### Table of density of states near the Fermi level and surface energy for films with (100) faces that contain ruthenium

The table lists the density of states near the Fermi level and surface energy of 21 films with (100) faces that contain ruthenium, calculated with PBEsol in the unnamed plane-wave code.

```
crystal         crystal structure    film  DOS within 0.2 eV of the Fermi level (states/eV per atom)  surface energy (J/m²)
PdRuGe2(100)                 P2_1  14.5 Å                                                      0.306                    1.1
Sr2HfRuO6(100)               I4/m   8.4 Å                                                      0.202                    1.4
CaRuO3(100)                  Pnma   8.3 Å                                                      0.567                    1.4
SrRu2As2(100)              I4/mmm   8.3 Å                                                      0.830                    1.6
LaRu2As2(100)              I4/mmm   6.3 Å                                                      0.765                    1.7
Al4CuRu(100)                 I422  11.9 Å                                                      0.515                    1.9
Zn3Ru(100)                 I4/mmm   9.3 Å                                                      0.687                    1.9
V2CoRuGe2(100)             Pmn2_1   9.4 Å                                                      1.049                    2.1
YRu2P2(100)                I4/mmm  10.0 Å                                                      0.492                    2.1
CoRuSiGe(100)                P2_1   9.2 Å                                                      0.528                    2.2
Sc3RuC4(100)                 Immm   6.6 Å                                                      0.696                    2.3
Al5Cu3Ru2(100)               C2/m   6.1 Å                                                      0.471                    2.3
YRu2Si2(100)               I4/mmm   4.1 Å                                                      0.904                    2.4
Al3NiRu(100)                 I4mm   6.1 Å                                                      0.513                    2.5
Nb7Ru(100)                 I4/mmm   4.6 Å                                                      1.315                    2.5
Al3CoRu2(100)                Cmmm   4.1 Å                                                      1.458                    2.6
RuWN(100)                  P4/nmm   5.6 Å                                                      0.905                    2.6
Al3Ru4Mo(100)              I4/mmm   8.5 Å                                                      0.736                    2.7
IrRu(100)                    C2/m  17.5 Å                                                      1.054                    2.8
Rh2Ru5(100)                  C2/m   8.8 Å                                                      1.269                    3.1
PtRu3(100)                   Imm2   6.8 Å                                                      1.312                    3.3
```

The density of states near the Fermi level ranges from 0.202 states/eV per atom for Sr2HfRuO6(100) to 1.458 states/eV per atom for Al3CoRu2(100). With some exceptions, the crystals with higher surface energies are also those with higher densities of states near the Fermi level. The tendency does not hold for Al3NiRu(100) and SrRu2As2(100). The surface energy of Al3NiRu(100), 2.5 J/m², is higher than that of SrRu2As2(100), 1.6 J/m², but its density of states near the Fermi level, 0.513 states/eV per atom, is lower than the 0.830 states/eV per atom of SrRu2As2(100). In the same way, the density of states near the Fermi level of Al5Cu3Ru2(100) (0.471 states/eV per atom) is lower than that of LaRu2As2(100) (0.765 states/eV per atom), even though Al5Cu3Ru2(100) has the higher surface energy of the two (2.3 J/m² and 1.7 J/m² respectively).